# Computed density of states near the Fermi level and defect formation energy in tungsten vacancies

For 7 tungsten vacancies, the density of states near the Fermi level and defect formation energy were calculated with r2SCAN, using VASP. The values are collected below.

| crystal | crystal structure | defect | DOS within 0.4 eV of the Fermi level (states/eV per atom) | defect formation energy (eV) |
|---|---|---|---|---|
| TaWN2 | Pmm2 | W vacancy, cell of 31 atoms | 0.210 | -2.5 |
| Zr2WSi2 | P4/mbm | W vacancy, cell of 29 atoms | 0.378 | 2.0 |
| WMoC | I-4m2 | W vacancy, cell of 29 atoms | 0.451 | 3.1 |
| Ti5Ru4W | P4/mmm | W vacancy, cell of 39 atoms | 0.454 | 1.9 |
| WMo | Imma | W vacancy, cell of 35 atoms | 0.503 | 3.2 |
| Al2WMo5 | P-4m2 | W vacancy, cell of 31 atoms | 0.516 | 3.4 |
| Nb5W2 | I4/mmm | W vacancy, cell of 34 atoms | 1.039 | 3.8 |

On the whole, the defect formation energy rises with the density of states near the Fermi level: where the density of states near the Fermi level is higher, the defect formation energy tends to be higher too. The W vacancy in Ti5Ru4W and the W vacancy in Zr2WSi2 go the other way. Although the density of states near the Fermi level of the W vacancy in Ti5Ru4W is higher (0.454 states/eV per atom versus 0.378 states/eV per atom), its defect formation energy of 1.9 eV is lower than the 2.0 eV found for the W vacancy in Zr2WSi2. No crystal here has a defect formation energy above that of the W vacancy in Nb5W2, which is 3.8 eV, and none has one below that of the W vacancy in TaWN2, which is -2.5 eV. Taking only the 3 crystals that contain molybdenum, the mean defect formation energy comes to 3.2 eV, against 1.3 eV for the remaining ones. The energies listed are for neutral defects, where atoms are exchanged with the pure elements.